Values for maximum atomic spin moments of 9 crystals that contain oxygen come from PBEsol calculations run in GPAW 26.7.0. Only the mean atomic mass is not a calculated value. It follows from the formula.

| crystal | max. spin moment of an atom (μB) | mean atomic mass (u) |
|---|---|---|
| V2CuO6 (C2/m) | 0.6 | 29.0 |
| Cr3SnO8 (C2/m) | 2.0 | 33.6 |
| Li2MnSiO4 (I-42m) | 4.3 | 20.1 |
| TiMn2O4 (spinel) | 4.2 | 31.7 |
| BaMnO3 (R-3m) | 2.6 | 48.1 |
| Co3SnO4 (P3m1) | 2.2 | 44.9 |
| Cr2SnPbO8 (Immm) | 2.0 | 46.5 |
| CrCoO4 (Cmcm) | 0.4 | 29.2 |
| Hf2TiNbO8 (Cmm2) | 0.4 | 52.1 |

Averaged over the 3 crystals that contain manganese, the maximum atomic spin moment is 3.7 μB, against 1.3 μB for the rest. In this set, the maximum atomic spin moment shows no clear trend with the mean atomic mass.

Some of these crystals exist only on paper, and calculations of this kind can't show which of them can be made.